Listed below are the maximum shift of a host atom, outward shift of the neighbours and defect formation energy of 9 point defects in crystals that contain antimony. The values were calculated with UPET at the PET-OMat-S level.

```
crystal	crystal structure	defect	max. shift of a host atom (Å)	mean outward shift of neighbours (Å)	defect formation energy (eV)
AlGaSbP	Pmm2	Ga-on-Al antisite, cell of 32 atoms	0.01	0.00	0.2
Ga5Sb2As3	Cm	Sb-on-As antisite (site 1 of 3), cell of 30 atoms	0.14	0.13	0.4
Al6Sb2As3P	Cm	As vacancy (site 3 of 3), cell of 35 atoms	0.43	-0.14	3.8
GeSb2Te2S2	–	S-on-Te antisite (next to 3 Sb), sheet, cell of 28 atoms	0.18	-0.05	-0.2
VCoSb	half-Heusler	Sb vacancy, cell of 23 atoms	0.19	-0.04	3.3
GaIn2Sb3	P3m1	Ga-on-In antisite (site 1 of 2), cell of 24 atoms	0.13	-0.12	0.0
AlGa2Sb3	P3m1	Ga vacancy (site 2 of 2), cell of 23 atoms	0.37	-0.21	2.1
Ta2AgSb3	P-4m2	Sb vacancy (5-fold site), cell of 23 atoms	0.14	0.10	3.3
GaInSb2	P-4m2	In vacancy, cell of 31 atoms	0.44	-0.41	1.9
```

Among the crystals listed, the Sb-on-As antisite in Ga5Sb2As3 exhibits the largest outward shift of the neighbours, at 0.13 Å, while the In vacancy in GaInSb2 exhibits the smallest, at -0.41 Å. Crystals with a larger outward shift of the neighbours tend to show a smaller maximum shift of a host atom. An exception is provided by the Sb-on-As antisite in Ga5Sb2As3 and the Ga-on-Al antisite in AlGaSbP: the Sb-on-As antisite in Ga5Sb2As3 has the larger outward shift of the neighbours (0.13 Å against 0.00 Å), yet its maximum shift of a host atom is larger (0.14 Å against 0.01 Å). The defect energies are calculated for neutral defects, with atoms exchanged with the pure elements.